# Comparing elastic constant C13, volume per atom, elastic constant C11 and longitudinal speed of sound across crystals of space group P4/mmm that contain oxygen

I calculated the elastic constant C13, volume per atom, elastic constant C11 and longitudinal speed of sound of 15 crystals of space group P4/mmm that contain oxygen with MACE-MPA-0+D3(BJ). The program used was MACE. The results are collected in the table.

| crystal | C13 (GPa) | volume per atom (Å³) | C11 (GPa) | longitudinal speed of sound (km/s) |
|---|---|---|---|---|
| HfAl2SnO6 | 126 | 10.157 | 328 | 7.0 |
| NaLaTi2O6 | 132 | 11.743 | 350 | 8.1 |
| Cs2TaNbO6 | 94 | 14.211 | 323 | 6.5 |
| BaSrSeO | 15 | 26.744 | 95 | 4.2 |
| BaSrTeO | 10 | 30.912 | 88 | 4.0 |
| Ba2ZrPbO6 | 73 | 15.624 | 225 | 5.6 |
| KLaHfSnO6 | 99 | 13.680 | 305 | 6.4 |
| HfTiPb2O6 | 109 | 13.284 | 296 | 5.7 |
| NaLaHf2O6 | 112 | 13.634 | 330 | 6.2 |
| Na2TaNbO6 | 76 | 12.570 | 410 | 7.7 |
| Sr6SnPbO2 | 27 | 26.704 | 93 | 4.3 |
| Sr2ZrPbO6 | 68 | 14.954 | 229 | 6.1 |
| Ti2SnPbO6 | 131 | 12.190 | 317 | 6.7 |
| NaLaZr2O6 | 109 | 14.147 | 306 | 7.1 |
| BaSr2Ti4PbO12 | 113 | 12.305 | 327 | 7.2 |

The volume per atom ranges from 10.157 Å³ for HfAl2SnO6 to 30.912 Å³ for BaSrTeO. The columns for volume per atom and elastic constant C13 show a trend. The elastic constant C13 mostly decreases as the volume per atom increases. Comparing NaLaZr2O6 and Na2TaNbO6 shows an exception. The volume per atom is larger for NaLaZr2O6 (14.147 Å³) than for Na2TaNbO6 (12.570 Å³). The elastic constant C13, however, is higher for NaLaZr2O6 (109 GPa) than for Na2TaNbO6 (76 GPa).

Calculations of this kind do not show whether all of these crystals can be made. Some of them exist only on paper.